The table below lists the static permittivity, band gap and refractive index of 9 crystals that contain oxygen, all calculated with PBEsol in VASP 6.6.1.

| crystal | static relative permittivity | band gap (eV) | long-wavelength refractive index |
|---|---|---|---|
| BaLi2Ta2O7 (I4/mmm) | 49 | 2.15 | 2.20 |
| HfSnO4 (P2_12_12) | 17 | 3.03 | 2.16 |
| HfGe3O8 (P2/m) | 17 | 1.52 | 2.15 |
| MgZnO2 (Pmmn) | 16 | 2.32 | 2.02 |
| Sc2Ti2O7 (C2/m) | 16 | 3.65 | 2.16 |
| Ca3WO6 (R-3) | 14 | 3.36 | 2.01 |
| MgTa2O6 (Amm2) | 6 | 3.59 | 1.71 |
| SiO2 (Pna2_1) | 4 | 5.67 | 1.49 |
| HfSnO4 (F-43m) | 4 | 3.82 | 1.51 |

As a rule, a higher static permittivity goes along with a smaller band gap in this table, though it doesn't hold for every pair. Sc2Ti2O7 and Ca3WO6 go against it. The static permittivity of Sc2Ti2O7 is higher than that of Ca3WO6 (16 and 14), but the band gap of Sc2Ti2O7 is larger: 3.65 eV compared with 3.36 eV. SiO2 has the largest band gap in the table (5.67 eV), and HfGe3O8 has the smallest band gap (1.52 eV).